Computed minimum direct gap, density and volume per atom of crystals of space group P-4m2

Here are the calculated minimum direct gap, density and volume per atom for 6 crystals of space group P-4m2, obtained with PBE in Quantum ESPRESSO.

```
crystal     minimum direct gap (eV)  density (g/cm³)  volume per atom (Å³)
Cd3HgS4                        0.55              5.2                 26.35
ZnCd3S4                        1.14              4.5                 24.50
Ba2Zr2N3F3                     1.80              5.7                 16.17
Ba2Hf2N3F3                     2.27              7.6                 15.92
Ba2Ti2N3F3                     1.39              5.5                 14.21
LuTaN2F2                       2.51              9.7                 12.06
```

There is a tendency for the minimum direct gap to be larger in crystals whose density is higher. Compare Cd3HgS4 with ZnCd3S4: density 5.2 g/cm³ against 4.5 g/cm³, minimum direct gap 0.55 eV against 1.14 eV. The density of Cd3HgS4 is higher, and still its minimum direct gap is smaller.